Data on mean nearest-neighbour distance, work function and density of states near the Fermi level for films with (110) faces

Listed below are 9 films with (110) faces with their mean nearest-neighbour distance, work function and density of states near the Fermi level, all calculated with LDA in Quantum ESPRESSO.

```
crystal        crystal structure                    film  mean nearest-neighbour distance (Å)  work function (eV)  DOS within 0.2 eV of the Fermi level (states/eV per atom)
ZrHfC2(110)               P4/mmm                  11.5 Å                                2.262               4.405                                                      0.194
B5Sb2P3(110)                   –  8 Å, Sb at the surface                                1.944               4.407                                                      0.257
HfC(110)               rock salt                  19.4 Å                                2.246               3.882                                                      0.266
Cu(110)                      fcc                   5.0 Å                                2.416               4.877                                                      0.350
ZrTi4N5(110)              I4/mmm                   4.3 Å                                2.044               3.006                                                      0.533
NaTl(110)                      –  8 Å, Na at the surface                                3.137               3.286                                                      0.561
TiRu(110)              CsCl type                  12.8 Å                                2.567               4.727                                                      0.613
NaTl3Cd2(110)                  –  8 Å, Cd at the surface                                3.155               4.168                                                      0.684
Mo(110)                      bcc                  19.8 Å                                2.659               4.868                                                      0.763
```

Values of mean nearest-neighbour distance range from 1.944 Å for B5Sb2P3(110) up to 3.155 Å for NaTl3Cd2(110). As a rule, though not always, the entries with a larger mean nearest-neighbour distance also show a higher density of states near the Fermi level. ZrHfC2(110) and ZrTi4N5(110) run against this tendency: ZrHfC2(110) has the larger mean nearest-neighbour distance of the two (2.262 Å against 2.044 Å), yet its density of states near the Fermi level is lower (0.194 states/eV per atom against 0.533 states/eV per atom).